Using vdW-DF-cx in SIESTA, the effective electron mass, band gap and maximum zone-centre phonon frequency without LO shift were calculated for 15 crystals that contain oxygen, and the results are tabulated below.

| crystal | structure | electron mass (mₑ) | band gap (eV) | max. phonon at Γ, no LO shift (cm⁻¹) |
|---|---|---|---|---|
| ZnCdSnO4 | Pmma | 0.14 | 0.317 | 663 |
| BiSbO4 | Cmmm | 0.37 | 0.496 | 650 |
| Cu3AgO2 | R-3m | 0.78 | 0.645 | 624 |
| ZrGeO4 | P-4m2 | 0.24 | 0.762 | 702 |
| SiSn3O8 | R-3 | 0.13 | 0.766 | 699 |
| MgZn2CdO4 | Amm2 | 0.18 | 0.791 | 580 |
| GePbO2 | P4mm | 0.24 | 0.887 | 428 |
| Al2CuAgO4 | P-6m2 | 0.64 | 1.165 | 811 |
| NbBiO4 | Cmmm | 0.54 | 1.458 | 735 |
| MgGeO2 | P4mm | 0.82 | 1.478 | 620 |
| MgPbO2 | P4mm | 0.52 | 1.556 | 535 |
| AlInO3 | R-3c | 0.28 | 1.992 | 704 |
| Ba2CuO2F | R-3m | 0.90 | 2.302 | 621 |
| Li2TaSbO6 | R3 | 0.68 | 2.633 | 814 |
| ZrO2 | P4_2/nmc | 0.76 | 3.916 | 645 |

Values of maximum zone-centre phonon frequency without LO shift range from 428 cm⁻¹ for GePbO2 to 814 cm⁻¹ for Li2TaSbO6. The data show no evident relation between the maximum zone-centre phonon frequency without LO shift and the band gap. A similar maximum zone-centre phonon frequency without LO shift does not mean a similar band gap. For BiSbO4 and ZrO2 the maximum zone-centre phonon frequency without LO shift is 650 cm⁻¹ and 645 cm⁻¹, but the band gap is 0.496 eV and 3.916 eV.